Below are mean nearest-neighbour distance and density of 9 crystals that contain boron. None of the values is measured. They were computed in UPET with PET-OMat-S. Mean atomic mass comes from the chemical formula, not from the calculations.

| crystal | mean nearest-neighbour distance (Å) | mean atomic mass (u) | density (g/cm³) |
|---|---|---|---|
| NaPt3B (P6/mmm) | 2.29 | 124 | 13.58 |
| Nb2CrB2 (P4/mbm) | 2.19 | 52 | 7.44 |
| B3AsN2 (P3m1) | 1.64 | 23 | 4.50 |
| FeB (Pnma) | 1.97 | 33 | 6.94 |
| AlGa2BAs4 (Pm) | 2.30 | 60 | 4.72 |
| Pd5B (I4/mmm) | 2.27 | 90 | 10.50 |
| InBAsP (Pm) | 2.21 | 58 | 4.96 |
| Pt4B3 (C2/c) | 2.11 | 116 | 15.72 |
| B4SbAs3 (P-43m) | 2.13 | 49 | 5.37 |

The mean atomic mass and the mean nearest-neighbour distance tend to rise together. Crystals with a higher mean atomic mass mostly have a larger mean nearest-neighbour distance. The trend fails for Pt4B3 and InBAsP. By mean atomic mass, Pt4B3 is ahead: 116 u against 58 u. By mean nearest-neighbour distance, the result is smaller for Pt4B3: 2.11 Å against 2.21 Å. AlGa2BAs4 has the largest mean nearest-neighbour distance in the table: 2.30 Å. B3AsN2 has the smallest: 1.64 Å.